## Calculated density and minimum optical phonon frequency for a set of crystals of space group P4/mmm that contain nitrogen

Calculations with VASP at the SCAN level supply the density and minimum optical phonon frequency of the 7 crystals of space group P4/mmm that contain nitrogen assembled in the table.

```
crystal	density (g/cm³)	min. optical phonon at Γ (cm⁻¹)
InAlN2	6.589	-84.3
AgAu2N	11.114	-30.4
GaAlN2	5.874	293.3
YScN2	5.119	-142.9
ScInN2	6.479	236.4
ScAlN2	4.138	116.3
YAlN2	4.957	-346.0
```

Knowing the minimum optical phonon frequency of a crystal in this set says little about its density, since the two vary without any evident pattern. A mean density of 5.389 g/cm³ is found for the 4 crystals that contain aluminium, whereas the others reach an average of 7.571 g/cm³. ScAlN2 has the lowest density in the table, 4.138 g/cm³, whereas that of AgAu2N, 11.114 g/cm³, is the highest.

It is worth keeping in mind when reading the phonon table that a negative frequency represents an imaginary one, and that such a mode means the structure cannot be stable in this arrangement.